# A table of crystals that contain bismuth with their volume per atom and density

Here are 19 crystals that contain bismuth together with their volume per atom and density. These values are calculated, not measured: the method is PBEsol, and the program is GPAW. Note the difference in kind here: the mean atomic mass comes from the formula alone, not from the calculations.

| crystal | structure | volume per atom (Å³) | density (g/cm³) | mean atomic mass (u) |
|---|---|---|---|---|
| Bi2Te3 | C2/c | 33.061 | 8.044 | 160 |
| ZnSnBi2 | R3m | 33.625 | 7.433 | 151 |
| RbTl2BiI6 | Fm-3m | 50.773 | 4.790 | 146 |
| K2Hg2BiSb | P-6m2 | 34.952 | 6.415 | 135 |
| Bi2Sb2Te3Se3 | C2/m | 29.981 | 7.096 | 128 |
| Pd3Bi2Se2 | C2/m | 21.307 | 9.966 | 128 |
| BiAs6 | C2/m | 21.382 | 7.306 | 94 |
| Ni6Sn2BiSb | Pmm2 | 15.498 | 9.861 | 92 |
| ScBi3Se2O4 | Amm2 | 17.374 | 8.543 | 89 |
| Cs2AgBiCl6 | Fm-3m | 30.335 | 4.354 | 80 |
| LiBiS2 | Amm2 | 21.984 | 5.288 | 70 |
| B3BiAs2 | P3m1 | 15.703 | 6.896 | 65 |
| CoBiO3 | P4mm | 11.226 | 9.346 | 63 |
| Sc3BiSe2O4 | Amm2 | 15.468 | 6.074 | 57 |
| Li2YBiS4 | C2/m | 20.280 | 4.503 | 55 |
| LaAl2BiO6 | Imm2 | 10.876 | 7.601 | 50 |
| Na6BiP | R-3m | 24.243 | 3.236 | 47 |
| Li4Mg4BiAs3 | P-43m | 20.959 | 3.689 | 47 |
| ScFe2BiO6 | R3 | 10.994 | 6.973 | 46 |

Now compare mean atomic mass with volume per atom. On the whole, the crystals with a higher mean atomic mass are also the ones whose volume per atom is larger. Compare Ni6Sn2BiSb and Na6BiP. Ni6Sn2BiSb has the higher mean atomic mass, 92 u against 47 u. But its volume per atom, 15.498 Å³, is smaller than the 24.243 Å³ of Na6BiP. If we pick out the 5 crystals that contain oxygen, their mean volume per atom is 13.188 Å³, compared with 26.720 Å³ for the remaining ones. The volume per atom ranges from 10.876 Å³ for LaAl2BiO6 up to 50.773 Å³ for RbTl2BiI6.